# Results for crystals of space group C2/c that contain oxygen: effective hole mass and band gap

This table holds effective hole mass and band gap for 9 crystals of space group C2/c that contain oxygen. The values come from PBEsol calculations run in GPAW 26.7.0. Unlike the other columns, the mean atomic mass comes from the formula and was not calculated.

\begin{tabular}{lrrr}
\hline
crystal & hole mass (mₑ) & mean atomic mass (u) & band gap (eV) \\
\hline
Nb2O5 & 3.4 & 37.97 & 2.570 \\
Mg2Te3O8 & 1.4 & 43.03 & 3.357 \\
Ta2O5 & 3.8 & 63.13 & 3.095 \\
SiGeO4 & 1.9 & 27.45 & 4.130 \\
PbSeO4 & 0.6 & 58.36 & 3.290 \\
SrC2N2O2 & 2.0 & 24.52 & 5.155 \\
HfSiO4 & 2.1 & 45.10 & 4.331 \\
RbNaTiO3 & 2.4 & 34.05 & 3.581 \\
TaAlO4 & 1.0 & 45.32 & 3.209 \\
\hline
\end{tabular}

For these crystals, the band gap and the effective hole mass show no evident connection. The effective hole mass ranges from 0.6 mₑ for PbSeO4 up to 3.8 mₑ for Ta2O5.